### Band gap and ionisation energy of sheets that contain aluminium

We worked through 8 sheets that contain aluminium in VASP, computing the band gap and ionisation energy of each with r2SCAN, and the results went into the table below.

```
crystal   band gap (eV)  ionisation energy (eV)
AlBAs2            1.817                   5.298
AlCl3             6.364                   8.291
AlBSb2            0.909                   4.996
AlBP2             1.915                   5.438
Al3GaTe4          1.644                   5.073
AlClO             6.915                   8.230
AlBN2             3.896                   5.527
Al3Se2S           2.295                   6.128
```

There was a rough trend: a higher ionisation energy tended to come with a larger band gap. Take AlCl3 and AlClO. AlCl3 had a higher ionisation energy (8.291 eV vs. 8.230 eV) but a smaller band gap (6.364 eV vs. 6.915 eV), which went against the trend. When we split the table, the 4 crystals that contain boron averaged a band gap of 2.134 eV and the rest one of 4.304 eV.